**Crystals of three elements: calculated maximum zone-centre phonon frequency without LO shift, density of states near the Fermi level and elastic constant C33**

The table below lists the maximum zone-centre phonon frequency without LO shift, density of states near the Fermi level and elastic constant C33 of 11 crystals of three elements, calculated at the optB88-vdW level with CP2K 2026.2.

| crystal | structure | max. phonon at Γ, no LO shift (cm⁻¹) | DOS within 0.2 eV of the Fermi level (states/eV per atom) | C33 (GPa) |
|---|---|---|---|---|
| HgPbTe2 | R-3m | 99.6 | 0.370 | 56 |
| ReSnS4 | P-6m2 | 390.2 | 0.383 | 49 |
| TaVMo | P3m1 | 220.1 | 1.056 | 265 |
| NbMoN2 | P-6m2 | 563.1 | 0.473 | 696 |
| Hf3Te5Se | R3 | 186.7 | 0.158 | 34 |
| Ti3Se5S | P3m1 | 342.9 | 0.256 | 38 |
| InBSb2 | R3m | 487.0 | 0.193 | 109 |
| ReTeS | P6_3mc | 366.6 | 0.877 | 58 |
| TaReS4 | P-6m2 | 392.3 | 0.715 | 73 |
| HfVN2 | P-6m2 | 638.7 | 0.473 | 594 |
| ReTeS | R3m | 359.8 | 0.925 | 61 |

In general, a higher elastic constant C33 goes along with a higher maximum zone-centre phonon frequency without LO shift in this set. Not all pairs follow the trend. For TaVMo, the elastic constant C33 is higher than for ReSnS4 (265 GPa against 49 GPa), while the maximum zone-centre phonon frequency without LO shift of TaVMo (220.1 cm⁻¹) is lower than that of ReSnS4 (390.2 cm⁻¹). The highest elastic constant C33 in the table is found for NbMoN2, at 696 GPa, and the lowest for Hf3Te5Se, at 34 GPa.